For 14 crystals that contain vanadium I calculated the volume per atom, formation energy, band gap on the k-point mesh and maximum atomic spin moment with PBE+U, using VASP 6.6.1. The results are in the table below. Gaps under 0.1 eV are given as zero.

| crystal | structure | volume per atom (Å³) | formation energy (eV/atom) | gap on the k-point mesh (eV) | max. spin moment of an atom (μB) |
|---|---|---|---|---|---|
| La3VO6 | Cmc2_1 | 16.27 | -3.528 | 1.78 | 1.9 |
| Ba4VFeO8 | Cmmm | 15.48 | -2.764 | 1.47 | 4.3 |
| Na2VFeF7 | Ima2 | 13.77 | -2.999 | 1.94 | 3.8 |
| SrCa2V2O8 | R-3m | 13.66 | -2.997 | 3.52 | 0.0 |
| V2Mn2FeO8 | Cmce | 12.35 | -2.202 | 2.40 | 4.6 |
| NaYV3O8 | P3m1 | 12.16 | -2.619 | 1.38 | 1.0 |
| VCr2O5 | Cmcm | 11.49 | -2.364 | 1.23 | 3.0 |
| V2CrO3F3 | P2_1 | 11.48 | -2.763 | 1.29 | 3.0 |
| Nb2VZnO8 | P2 | 11.37 | -2.662 | 1.52 | 1.0 |
| Li2Ti2VO7 | P2_1/m | 11.12 | -2.984 | 1.90 | 1.0 |
| V4Mn3CdO12 | C2/m | 10.72 | -2.208 | 0.65 | 4.5 |
| TiVMn2O6 | P-1 | 10.54 | -2.587 | 0.86 | 4.6 |
| V2SO6 | P4_2/mnm | 10.20 | -1.805 | 0.00 | 1.1 |
| Li5V4FeO10 | R-3m | 9.45 | -2.385 | 0.95 | 4.3 |

Of all entries, La3VO6 has the largest volume per atom, at 16.27 Å³, and Li5V4FeO10 has the smallest, at 9.45 Å³. Where the volume per atom is larger, the band gap on the k-point mesh is usually larger too. One case against the trend: for NaYV3O8 the volume per atom is 12.16 Å³ and the band gap on the k-point mesh is 1.38 eV, for Li2Ti2VO7 the volume per atom is 11.12 Å³ and the band gap on the k-point mesh is 1.90 eV. The larger volume per atom here comes with the smaller band gap on the k-point mesh. La3VO6 and SrCa2V2O8 likewise do not fit. Of the two, La3VO6 has the larger volume per atom, 16.27 Å³ as opposed to 13.66 Å³, yet I get a band gap on the k-point mesh of 1.78 eV for La3VO6, which is smaller than the 3.52 eV of SrCa2V2O8.